A table of change in volume per atom and distance to the site's neighbours for point defects in crystals that contain tellurium

The table we put together listed the change in volume per atom and distance to the site's neighbours of 13 point defects in crystals that contain tellurium, all calculated with MACE-MPA-0+D3(BJ) in MACE 0.3.16.

```
crystal,crystal structure,defect,change in volume (%),mean distance to neighbours (Å)
Bi5SbTe5Se4,P3m1,8.33% I,1.556,3.210
MnBi2Te4,R-3m,"I-doped, cell of 28 atoms",1.084,3.197
Bi2Sb2Te5S,Pm,"Br-doped, cell of 40 atoms",1.397,3.118
Bi2Te3,R-3m,"Cl-doped, cell of 35 atoms",0.038,3.025
Bi3TeSe2,P3m1,25% Cl,0.982,2.960
Ga4Te2SeS,P3m1,25% Sn,0.079,2.939
MgTe,I4/mmm,"Al-doped, +1.5% biaxial strain in the (001) plane, cell of 32 atoms",-0.381,2.859
Zn3CdHg2Te6,P3m1,"Ga-doped, cell of 36 atoms",0.099,2.727
Zn2TeSe,P-4m2,"Cl-doped, cell of 32 atoms",0.388,2.681
GaHgSbTe,R3m,25% Se,-2.152,2.677
Zn3Te2S,P3m1,12.5% Bi,-0.114,2.627
Ga4Te3S,Cm,"Si-doped, cell of 32 atoms",-0.264,2.539
Ga2TeSe,P3m1,25% As,0.087,2.485
```

Looking down the change in volume per atom column, Bi5SbTe5Se4 with 8.33% I came out on top with 1.556 %, while GaHgSbTe with 25% Se was at the other end with -2.152 %. As a tendency rather than a strict rule, the crystals with the larger changes in volume per atom also had the larger distances to the site's neighbours. An exception we marked was Ga2TeSe with 25% As. Its change in volume per atom of 0.087 % was larger than the -0.381 % of Al-doped MgTe, but its distance to the site's neighbours of 2.485 Å came out smaller than the 2.859 Å of Al-doped MgTe.